Table of mean nearest-neighbour distance and density for crystals of space group R3

Calculations with PET-OMAD-S in UPET gave the mean nearest-neighbour distance and density shown here for 18 crystals of space group R3. The mean atomic mass follows directly from the formula of each crystal and is not a result of the calculations.

<table>
<tr><th>crystal</th><th>mean nearest-neighbour distance (Å)</th><th>density (g/cm³)</th><th>mean atomic mass (u)</th></tr>
<tr><td>LiNb2HO6</td><td>1.7376</td><td>5.023</td><td>29</td></tr>
<tr><td>Ti2FeRuO6</td><td>1.9369</td><td>6.042</td><td>35</td></tr>
<tr><td>Na2TiMoO6</td><td>1.9394</td><td>4.202</td><td>29</td></tr>
<tr><td>Zn2GePbO6</td><td>1.9580</td><td>7.664</td><td>51</td></tr>
<tr><td>MgZnW2O6</td><td>1.9840</td><td>8.724</td><td>55</td></tr>
<tr><td>AlIn3O6</td><td>1.9976</td><td>6.708</td><td>47</td></tr>
<tr><td>Na2HfMoO6</td><td>2.0188</td><td>5.785</td><td>42</td></tr>
<tr><td>Na2ZrMoO6</td><td>2.0189</td><td>4.511</td><td>33</td></tr>
<tr><td>Na2TaNbO6</td><td>2.0198</td><td>5.794</td><td>42</td></tr>
<tr><td>Y2Sc3GaN6</td><td>2.0861</td><td>4.595</td><td>39</td></tr>
<tr><td>Si6GeC</td><td>2.1162</td><td>3.374</td><td>32</td></tr>
<tr><td>Y3ScO6</td><td>2.1562</td><td>5.014</td><td>41</td></tr>
<tr><td>Ga2InP3</td><td>2.3844</td><td>4.404</td><td>58</td></tr>
<tr><td>Al4Ni3Pt</td><td>2.4228</td><td>7.846</td><td>60</td></tr>
<tr><td>Sc2AlGaSe6</td><td>2.5756</td><td>4.929</td><td>66</td></tr>
<tr><td>Pd4Te5Se3</td><td>2.6444</td><td>8.144</td><td>108</td></tr>
<tr><td>Hf6W6BiSb3</td><td>2.7087</td><td>15.424</td><td>172</td></tr>
<tr><td>SrSiSb</td><td>2.7671</td><td>4.502</td><td>79</td></tr>
</table>

Crystals with a larger mean nearest-neighbour distance tend to have a higher mean atomic mass. An exception is Si6GeC: its mean nearest-neighbour distance is larger than that of Zn2GePbO6 (2.1162 Å against 1.9580 Å), but its mean atomic mass is lower (32 u against 51 u). Mean nearest-neighbour distance: 2.0861 Å (Y2Sc3GaN6) against 1.9840 Å (MgZnW2O6). Mean atomic mass: 39 u (Y2Sc3GaN6) against 55 u (MgZnW2O6). Here too the mean nearest-neighbour distance of Y2Sc3GaN6 is larger and its mean atomic mass is lower, contrary to the tendency.